Calculated electron affinity and ionisation energy for films that contain antimony

For this table we calculated the electron affinity and ionisation energy of 9 films that contain antimony, using PBEsol as implemented in Quantum ESPRESSO.

| crystal | crystal structure | film | electron affinity (eV) | ionisation energy (eV) |
|---|---|---|---|---|
| ScPdSb(110) | half-Heusler | 8.9 Å | 3.80 | 3.88 |
| Ga2SbP(110) | – | 8 Å, Sb at the surface | 3.99 | 4.05 |
| Ga5Sb2As3(110) | – | 10 Å, Sb at the surface | 4.17 | 4.45 |
| Ga3In2SbAs4(100) | I-4m2 | 4.2 Å | 3.96 | 4.55 |
| Ga5Sb3AsP(100) | – | 8 Å, P at the surface | 4.02 | 4.78 |
| Ga3SbAs2(100) | C2 | 6.2 Å | 4.76 | 4.97 |
| AlGa2SbAs2(11-20) | P3m1 | 6.2 Å | 4.91 | 5.00 |
| Al4GaSb2As3(11-20) | R3m | 6.2 Å | 5.03 | 5.10 |
| KSbF6(001) | Fm-3m | 9.0 Å | 4.31 | 9.74 |

The largest electron affinity in this set belongs to Al4GaSb2As3(11-20) (5.03 eV). The smallest belongs to ScPdSb(110) (3.80 eV). Crystals with a larger electron affinity tend to have a higher ionisation energy as well, though not in every case. An example that goes the other way: the electron affinity of AlGa2SbAs2(11-20) (4.91 eV) is larger than that of KSbF6(001) (4.31 eV), and still AlGa2SbAs2(11-20) has a lower ionisation energy, 5.00 eV compared with 9.74 eV. Of the crystals in the table, 6 contain arsenic. Their mean electron affinity is 4.47 eV, while the rest average 4.03 eV.